### Ionisation energy, minimum direct gap and electron affinity across sheets that contain zirconium

Listed here are 10 sheets that contain zirconium together with their ionisation energy, minimum direct gap and electron affinity, each obtained from an HSE06@PBE calculation in GPAW. The crystal structures used here had been relaxed beforehand with r2SCAN+D3(BJ).

```
crystal,form,ionisation energy (eV),minimum direct gap (eV),electron affinity (eV)
ZrHf3Se8,2 layers,5.981,1.3,4.69
ZrHf2Se6,2 layers,5.984,1.5,4.67
ZrHf4Se10,single layer,5.989,1.5,4.59
ZrHfSe4,2 layers,5.998,1.3,4.71
ZrHf3Se3S5,2 layers,6.375,1.7,4.84
Zr3Se2S4,2 layers,6.618,2.3,4.79
Zr2Hf3S10,single layer,6.949,2.2,4.75
ZrBrN,single layer,7.053,3.1,3.90
ZrHfSn2S8,2 layers,7.191,2.6,5.00
ZrSn2S6,single layer,7.232,2.4,5.29
```

The minimum direct gap and the ionisation energy move largely in step, and a higher ionisation energy is found mostly among the crystals whose minimum direct gap is larger. Compare ZrHf2Se6 with ZrHfSe4. The former has the larger minimum direct gap, 1.5 eV against 1.3 eV, but its ionisation energy is lower, 5.984 eV against 5.998 eV. Taking only the 6 crystals that contain selenium, the minimum direct gap averages 1.6 eV, whereas the others average 2.6 eV.